# Density of states near the Fermi level and maximum zone-centre phonon frequency without LO shift across crystals that contain titanium

The table lists the density of states near the Fermi level and maximum zone-centre phonon frequency without LO shift of 11 crystals that contain titanium, calculated with HISS in the unnamed plane-wave code. Mean atomic mass is set by the formula alone and is not a calculated quantity.

| crystal | DOS within 0.2 eV of the Fermi level (states/eV per atom) | max. phonon at Γ, no LO shift (cm⁻¹) | mean atomic mass (u) |
|---|---|---|---|
| Ti2In (P6_3/mmc) | 0.6 | 289.3 | 70.18 |
| Ti3AsO2 (P-3m1) | 0.6 | 439.0 | 41.75 |
| Ti3SbO2 (P-3m1) | 0.5 | 476.2 | 49.56 |
| TiCu (P4/nmm) | 0.4 | 330.9 | 55.71 |
| TiAlCu2 (P4/mmm) | 0.4 | 282.1 | 50.49 |
| TiAlAg2 (P4/mmm) | 0.3 | 236.6 | 72.65 |
| TiAlPt2 (P4/mmm) | 0.3 | 380.2 | 116.25 |
| TiGe (NiAs type) | 0.2 | 325.8 | 60.25 |
| Ti2VC3 (Immm) | 0.2 | 743.8 | 30.45 |
| Ti3C2N (I4/mmm) | 0.2 | 718.9 | 30.27 |
| HfTi2C3 (Immm) | 0.1 | 719.3 | 51.71 |

Crystals with a higher maximum zone-centre phonon frequency without LO shift tend to have a lower mean atomic mass. Despite a maximum zone-centre phonon frequency without LO shift of 380.2 cm⁻¹, higher than the 282.1 cm⁻¹ of TiAlCu2, TiAlPt2 has a mean atomic mass of 116.25 u, which is higher than the 50.49 u of TiAlCu2. In this set, the maximum zone-centre phonon frequency without LO shift is highest for Ti2VC3 (743.8 cm⁻¹) and lowest for TiAlAg2 (236.6 cm⁻¹). Averaged over the 3 entries that contain carbon, the maximum zone-centre phonon frequency without LO shift is 727.3 cm⁻¹. For the rest it is 345.0 cm⁻¹.